### Fermi velocity and density of states near the Fermi level of crystals that contain tantalum

Calculations with rev-vdW-DF2 in VASP 6.6.1 gave the Fermi velocity and density of states near the Fermi level of 10 crystals that contain tantalum. The table below shows the results. Structure relaxation was done earlier, with PBEsol. The mean atomic mass depends only on the formula. The calculations do not affect it.

| crystal | structure | mean Fermi velocity (×10⁵ m/s) | DOS within 0.2 eV of the Fermi level (states/eV per atom) | mean atomic mass (u) |
|---|---|---|---|---|
| TiTaC2 | R-3m | 6.745 | 0.30 | 63.21 |
| TaGe | NiAs type | 5.271 | 0.49 | 126.79 |
| TaAl3 | I4/mmm | 3.464 | 0.15 | 65.47 |
| TaC | zinc blende | 6.957 | 0.36 | 96.48 |
| TaW3 | Cmmm | 7.542 | 0.37 | 183.12 |
| TaNbC2 | P-6m2 | 3.402 | 0.81 | 74.47 |
| TaW2 | Fmmm | 8.045 | 0.44 | 182.88 |
| HfTaC2 | R-3m | 7.414 | 0.28 | 95.87 |
| TaMoN2 | P-3m1 | 6.201 | 0.39 | 76.23 |
| TaPC2 | R3m | 2.560 | 0.74 | 58.99 |

- The lowest Fermi velocity is found for TaPC2, with 2.560 ×10⁵ m/s. The highest is found for TaW2, with 8.045 ×10⁵ m/s.
- The mean atomic mass and the Fermi velocity tend to rise together. A higher mean atomic mass usually goes with a higher Fermi velocity.
- TaGe goes against this tendency when set beside TiTaC2. Its mean atomic mass is higher (126.79 u against 63.21 u). Its Fermi velocity is lower (5.271 ×10⁵ m/s against 6.745 ×10⁵ m/s).